# Crystals that contain oxygen: calculated density and band gap

We computed the density and band gap of 14 crystals that contain oxygen with PBE in the unnamed plane-wave code. The values are listed below. No calculation is needed for the mean atomic mass, which follows from the formula.

```
crystal            structure  density (g/cm³)  band gap (eV)  mean atomic mass (u)
SrCa2Pd3O6              Cmmm            5.955           0.00                 48.59
InCuO                  P-42m            5.994           0.00                 64.79
V2In2S3O3                 C2            4.633           0.00                 47.57
ZrHfCd2O6             P4/mmm            7.000           0.00                 59.05
BaSrRuO4                I4mm            6.329           0.00                 55.72
Hf11VO24                Pmm2            9.777           0.36                 66.62
TaVO5                     Pm            5.734           0.79                 44.56
Ba2SrTi3O9              P4mm            5.537           1.86                 43.32
HfSiGeSnO8                Cm            6.075           2.28                 43.83
Mg3AlGaO6                R3m            3.590           2.91                 24.15
GeSe2O6               P2_1/c            4.316           3.19                 36.29
SrHfO3      cubic perovskite            7.295           3.77                 62.82
La2Zr2O7               Fd-3m            5.939           3.99                 52.02
ZrHfSi2O8                I-4            6.271           4.27                 37.82
```

At the two ends of the range in density are Hf11VO24, with 9.777 g/cm³, and Mg3AlGaO6, with 3.590 g/cm³. Looking down the table, one sees that the density mostly follows the mean atomic mass: crystals with a higher mean atomic mass usually have a higher density. V2In2S3O3 is an exception to this trend: its mean atomic mass is higher than that of ZrHfSi2O8 (47.57 u against 37.82 u), yet its density is lower (4.633 g/cm³ against 6.271 g/cm³). Its heavier atoms would make V2In2S3O3 denser, but its volume per atom of 17.1 Å³, against 10.0 Å³ for ZrHfSi2O8, more than offsets this. Density is mean atomic mass divided by volume per atom, which explains the result completely. The 5 crystals that contain hafnium have a mean density of 7.284 g/cm³, compared with 5.336 g/cm³ for the remaining crystals. The band gaps from PBE are, as a rule, smaller than measured band gaps.